Computed volume per atom, net spin moment per atom and formation energy of crystals that contain barium

Using PBE in VASP, we calculated the volume per atom, net spin moment per atom and formation energy of 10 crystals that contain barium, which the table below summarizes. Unlike the other columns, the mean atomic mass is derived from the formula rather than calculated.

```
crystal             volume per atom (Å³)  net moment per atom (μB)  mean atomic mass (u)  formation energy (eV/atom)
Ba2NiWO6 (Fm-3m)                   13.45                     0.200                  61.3                      -2.317
BaSrMn2O6 (P-6m2)                  13.46                     0.600                  43.1                      -2.269
BaCaMn2O6 (P-6m2)                  13.16                     0.600                  38.3                      -2.188
Ba2Co6P5 (I4/mmm)                  16.22                     0.020                  60.2                      -0.789
BaCoSnS4 (I-4)                     28.05                     0.429                  63.3                      -0.745
BaCo4P12 (Im-3)                    14.36                     0.000                  43.8                      -0.536
BaVBi2 (I4/mmm)                    32.61                     0.000                 151.6                      -0.253
BaFe4Sn2 (I4/mcm)                  19.43                     1.351                  85.4                      -0.014
BaTl2Co3Pb4 (Cmcm)                 24.53                     0.113                 155.2                       0.107
BaSrFe4 (C222_1)                   21.46                     0.000                  74.7                       0.588
```

Of the crystals in the table, BaSrFe4 has the highest formation energy (0.588 eV/atom) and Ba2NiWO6 the lowest formation energy (-2.317 eV/atom). The formation energy mostly increases together with the mean atomic mass. Compared with BaCaMn2O6, Ba2NiWO6 has a higher mean atomic mass (61.3 u against 38.3 u) but a lower formation energy (-2.317 eV/atom against -2.188 eV/atom), contrary to the trend.